Below you will find 10 crystals that contain silver. Their bulk modulus and volume per atom were calculated with PBEsol, and the unnamed code was the program used.

```
crystal      structure  bulk modulus (GPa)  volume per atom (Å³)
NiCu2Ag         I4/mmm                 166                 12.39
Sc2AgAuO4        P-6m2                 144                 13.53
TiCuAgRu          P4mm                 170                 14.28
Ag2Pd7           P-31m                 183                 14.96
AlAgSi          P4/nmm                  87                 16.75
InAg6Sn         P4/mmm                 101                 17.97
Sc2Hf2CuAg3       I4mm                 107                 18.49
CuAgBr2          P-4m2                  44                 25.03
In3Ag3Te5Se         Cm                  63                 25.34
Cs2AgAuO2         Fmmm                  25                 26.18
```

As a general pattern, the volume per atom tends to be smaller where the bulk modulus is higher. Some crystals may not follow it. Not every pair follows it. Compare Ag2Pd7 and NiCu2Ag: the bulk modulus of Ag2Pd7 is 183 GPa, that of NiCu2Ag is 166 GPa, but for the volume per atom we find 14.96 Å³ for Ag2Pd7 and 12.39 Å³ for NiCu2Ag, so the volume per atom of Ag2Pd7 is larger. Among these crystals, Cs2AgAuO2 has the largest volume per atom (26.18 Å³). The smallest value, 12.39 Å³, is found for NiCu2Ag.